### Calculated elastic constant C12, density of states near the Fermi level and Debye temperature for crystals of two elements

Calculations with rev-vdW-DF2 in VASP 6.6.1 supplied the elastic constant C12, density of states near the Fermi level and Debye temperature shown for the 16 crystals of two elements in this table.

\begin{tabular}{lrrr}
\hline
crystal & C12 (GPa) & DOS within 0.2 eV of the Fermi level (states/eV per atom) & elastic Debye temperature (K) \\
\hline
LiGa3 (Cu3Au type) & 31 & 0.377 & 240.8 \\
Pd3Pt (Cu3Au type) & 188 & 1.877 & 258.1 \\
LuGa3 (Cu3Au type) & 46 & 0.376 & 266.1 \\
YZn (CsCl type) & 49 & 1.153 & 284.7 \\
NiPt3 (Cu3Au type) & 207 & 1.644 & 297.5 \\
YGa3 (Cu3Au type) & 44 & 0.402 & 304.2 \\
Cu3Pt (Cu3Au type) & 157 & 0.421 & 306.1 \\
MnPt3 (Cu3Au type) & 187 & 0.804 & 313.6 \\
NiPd3 (Cu3Au type) & 161 & 1.811 & 324.2 \\
Zn3Mo (Cu3Au type) & 106 & 0.252 & 413.3 \\
PtRu3 (Cu3Au type) & 218 & 1.026 & 498.8 \\
HfN (rock salt) & 110 & 0.308 & 500.2 \\
AlNi (CsCl type) & 140 & 0.411 & 509.9 \\
AlCo (CsCl type) & 134 & 0.418 & 623.1 \\
ScN (rock salt) & 103 & 0.024 & 900.3 \\
TiN (rock salt) & 124 & 0.423 & 933.2 \\
\hline
\end{tabular}

On the whole, the elastic constant C12 follows the density of states near the Fermi level. Where the density of states near the Fermi level is higher, the elastic constant C12 is usually higher too. Not every pair follows it, however. For YZn the density of states near the Fermi level is 1.153 states/eV per atom and for AlNi it is 0.411 states/eV per atom, so YZn has the higher density of states near the Fermi level, but its elastic constant C12 of 49 GPa is lower than the 140 GPa found for AlNi. Averaged over the 3 crystals that contain gallium, the elastic constant C12 is 40 GPa, against 145 GPa for the rest.